# Formation energy and density of states near the Fermi level of crystals that contain tungsten

We calculate the formation energy and density of states near the Fermi level of 11 crystals that contain tungsten. We use PBE and run the calculations in VASP 6.6.1. The table below shows the results. The formula fixes the mean atomic mass. The calculations do not produce it.

```
crystal           mean atomic mass (u)  formation energy (eV/atom)  DOS within 0.2 eV of the Fermi level (states/eV per atom)
PdWGe (P-62m)                    121.0                       0.124                                                        0.7
HfWSiC (Pmmm)                    100.6                       0.358                                                        0.6
ZrTi2WSi4 (Pmm2)                  60.4                      -0.357                                                        0.6
WMo4 (I4/mmm)                    113.5                       0.344                                                        0.9
OsWP4 (Cm)                        83.0                      -0.238                                                        0.2
W4BSe (I-4m2)                    137.5                       0.813                                                        0.8
W5Mo2 (C2/m)                     158.7                      -0.003                                                        0.5
NiW2 (fluorite)                  142.1                       0.782                                                        1.3
TiWSiC (R3m)                      68.0                      -0.362                                                        0.7
NbAlW3N5 (P3m1)                   74.1                      -0.410                                                        0.4
Ti3VWC5 (R3m)                     43.8                      -0.625                                                        0.4
```

- Crystals with a higher density of states near the Fermi level mostly have a higher formation energy as well.
- An exception is TiWSiC against W5Mo2. Its density of states near the Fermi level is higher (0.7 states/eV per atom against 0.5 states/eV per atom), yet its formation energy is lower (-0.362 eV/atom against -0.003 eV/atom).
- At the top of the density of states near the Fermi level scale stands NiW2, with 1.3 states/eV per atom. At the bottom stands OsWP4, with 0.2 states/eV per atom.